Calculations with PBE+D3(BJ) in the unnamed plane-wave code gave the mean nearest-neighbour distance, band gap and layer spacing shown here. The table contains 12 sheets that contain indium.

| crystal | form | mean nearest-neighbour distance (Å) | band gap (eV) | layer spacing (Å) |
|---|---|---|---|---|
| Ga4In2SeS5 | 2 layers | 2.4050 | 1.49 | 7.9416 |
| Ga3InSe4 | 2 layers | 2.4904 | 1.30 | 8.0569 |
| AlGa2In3Se3S3 | 2 layers | 2.4907 | 1.18 | 7.8900 |
| Al2GaInTeSe3 | 4 layers | 2.4970 | 0.97 | 8.2566 |
| GaInSeS | 3 layers | 2.5068 | 0.75 | 8.0069 |
| GaInSe3 | 2 layers | 2.5069 | 0.00 | 9.5490 |
| Ga3In3TeSe5 | 2 layers | 2.5396 | 1.11 | 8.2184 |
| InS | 5 layers | 2.5589 | 1.34 | 4.1024 |
| In6TeSe2S3 | 2 layers | 2.6175 | 1.05 | 8.3061 |
| GaInTe2 | 2 layers | 2.6962 | 0.81 | 8.5970 |
| ScInTe3 | 3 layers | 2.8721 | 0.00 | 9.9613 |
| InBi4SbTe9 | 2 layers | 3.0375 | 0.35 | 10.0874 |

Crystals with a larger band gap mostly have a smaller layer spacing. This is a tendency, and exceptions occur. Against the trend, the layer spacing of In6TeSe2S3 is larger than that of GaInSeS, at 8.3061 Å against 8.0069 Å. This holds although the band gap of In6TeSe2S3 is larger, at 1.05 eV against 0.75 eV.